Listed below are 6 crystals of space group C2/m with their degree of spin polarisation near the Fermi level and density of states near the Fermi level. The values were calculated in SIESTA at the WC level. Structural relaxation had been done beforehand with PBE. The mean atomic mass in the table was not a result of the calculations but followed from the formula.

```
crystal,degree of spin polarisation (%),mean atomic mass (u),DOS within 0.2 eV of the Fermi level (states/eV per atom)
FeCo2Pt3,66,126,1.11
ZrRuPb2O6,93,70,0.30
Fe3Ni4,66,57,0.95
Fe3Ni2,58,57,0.83
Sr2ZrRuO6,96,46,0.27
Ca2ZrRuO6,100,37,0.30
```

The highest degree of spin polarisation near the Fermi level in the table, 100 %, was found for Ca2ZrRuO6. The lowest, 58 %, was found for Fe3Ni2. Crystals with a higher degree of spin polarisation near the Fermi level mostly had a lower density of states near the Fermi level.

One counterexample was FeCo2Pt3, whose degree of spin polarisation near the Fermi level of 66 % was higher than that of Fe3Ni2, at 58 %. Its density of states near the Fermi level, 1.11 states/eV per atom, was nevertheless higher than the 0.83 states/eV per atom found for Fe3Ni2. Splitting the table into the 3 crystals that contain iron and the rest gave mean degrees of spin polarisation near the Fermi level of 63 % and 96 %.